# On the band gaps of crystals that contain gallium

For 15 crystals that contain gallium, band gaps were calculated with LDA in VASP 6.6.1 and are tabulated below. Relaxation of the structures was done earlier with r2SCAN. Mean atomic masses come directly from the formulas, not from the calculations.

```
crystal      structure  mean atomic mass (u)  band gap (eV)
Al3Ga4Sb7          R3m                    87            0.2
AlGa3As2P2         R3m                    56            1.0
Ga2Se3              Cc                    75            1.0
ZrGa5Co         P4/mmm                    71            0.0
Al2GaN3         Cmc2_1                    28            3.4
V2GaBiO8           P-1                    42            1.8
GaAl3As4           R3m                    56            1.1
Ga2CoO4         spinel                    37            0.1
Al4GaSb5          Imm2                    79            0.8
AlGa3In2N6        P31m                    46            1.3
Al4GaInAs6        C222                    62            1.1
Al2Ga3Sb4As       Imm2                    83            0.2
Ga4Bi2AsP           Cm                   100            0.0
GaInSbN         Pmc2_1                    80            0.0
Al3Ga2InN6        P3m1                    35            1.4
```

Crystals whose mean atomic mass is higher tend to have a smaller band gap. This does not hold for Al4GaInAs6 and Ga2CoO4. Although Al4GaInAs6 has the higher mean atomic mass (62 u against 37 u), its band gap of 1.1 eV is larger than the 0.1 eV of Ga2CoO4. For the 4 entries that contain nitrogen, the mean band gap comes to 1.5 eV, compared with 0.7 eV for the rest.